## Transverse speed of sound, bulk modulus, band gap and estimated Vickers hardness of crystals of space group Pm that contain phosphorus

Calculations with r2SCAN in VASP 6.6.1 gave the transverse speed of sound, bulk modulus, band gap and estimated Vickers hardness of 6 crystals of space group Pm that contain phosphorus, which are listed in the table.

| crystal | transverse speed of sound (km/s) | bulk modulus (GPa) | band gap (eV) | estimated Vickers hardness (GPa) |
|---|---|---|---|---|
| GaIn3P4 | 2.88 | 71.5 | 1.061 | 5.77 |
| Al2Ga2Sb2AsP | 2.98 | 65.2 | 0.155 | 5.97 |
| AlGaSbP | 3.05 | 66.5 | 0.667 | 5.92 |
| AlGaIn2P4 | 3.22 | 77.4 | 1.558 | 6.40 |
| Al3GaAs2P2 | 3.77 | 82.7 | 1.774 | 7.50 |
| Al3GaP4 | 4.32 | 89.2 | 1.963 | 7.84 |

The order by band gap matched the order by bulk modulus for every crystal in the table. Al3GaP4 came out with the largest band gap (1.963 eV), while Al2Ga2Sb2AsP had the smallest (0.155 eV).